Here 10 fluorine interstitials in crystals that contain nitrogen are listed with defect formation energy and maximum gap near the Fermi level. These values were calculated in Quantum ESPRESSO 7.5 with PBE.

```json
[
  {"crystal": "Li16Nb2N8O", "crystal structure": "R-3", "defect": "F interstitial, cell of 28 atoms", "defect formation energy (eV)": -2.17, "max. gap near the Fermi level (eV)": 3.332},
  {"crystal": "LiMgN", "crystal structure": "Imm2", "defect": "F interstitial, −2.4% biaxial strain in the (110) plane, cell of 25 atoms", "defect formation energy (eV)": -1.51, "max. gap near the Fermi level (eV)": 2.366},
  {"crystal": "AlGa2N3", "crystal structure": "P6_3mc", "defect": "F interstitial, cell of 37 atoms", "defect formation energy (eV)": 0.52, "max. gap near the Fermi level (eV)": 2.342},
  {"crystal": "Ga3AlN4", "crystal structure": "P3m1", "defect": "F interstitial, cell of 33 atoms", "defect formation energy (eV)": 0.72, "max. gap near the Fermi level (eV)": 2.229},
  {"crystal": "ZrHf2N4", "crystal structure": "Pm", "defect": "F interstitial, cell of 29 atoms", "defect formation energy (eV)": -1.99, "max. gap near the Fermi level (eV)": 1.861},
  {"crystal": "Al2GaInN4", "crystal structure": "P-42m", "defect": "F interstitial, cell of 33 atoms", "defect formation energy (eV)": 0.68, "max. gap near the Fermi level (eV)": 1.788},
  {"crystal": "Al3GaIn2N6", "crystal structure": "Cm", "defect": "F interstitial, cell of 37 atoms", "defect formation energy (eV)": 0.09, "max. gap near the Fermi level (eV)": 1.639},
  {"crystal": "Si3GeSn2N8", "crystal structure": "Imm2", "defect": "F interstitial, cell of 29 atoms", "defect formation energy (eV)": 0.14, "max. gap near the Fermi level (eV)": 1.380},
  {"crystal": "Ge3N4", "crystal structure": "I-43d", "defect": "F interstitial, cell of 29 atoms", "defect formation energy (eV)": 1.01, "max. gap near the Fermi level (eV)": 1.273},
  {"crystal": "Sc7InN8", "crystal structure": "Cmmm", "defect": "F interstitial, cell of 33 atoms", "defect formation energy (eV)": 1.34, "max. gap near the Fermi level (eV)": 0.492}
]
```

In most pairs of crystals, the one with the higher defect formation energy has the smaller maximum gap near the Fermi level. The tendency fails for the F interstitial in Ga3AlN4 and the F interstitial in Al3GaIn2N6. The defect formation energy is 0.72 eV for the F interstitial in Ga3AlN4 and 0.09 eV for the F interstitial in Al3GaIn2N6. The maximum gap near the Fermi level is 2.229 eV for the F interstitial in Ga3AlN4 and 1.639 eV for the F interstitial in Al3GaIn2N6, so that of the F interstitial in Ga3AlN4 is larger.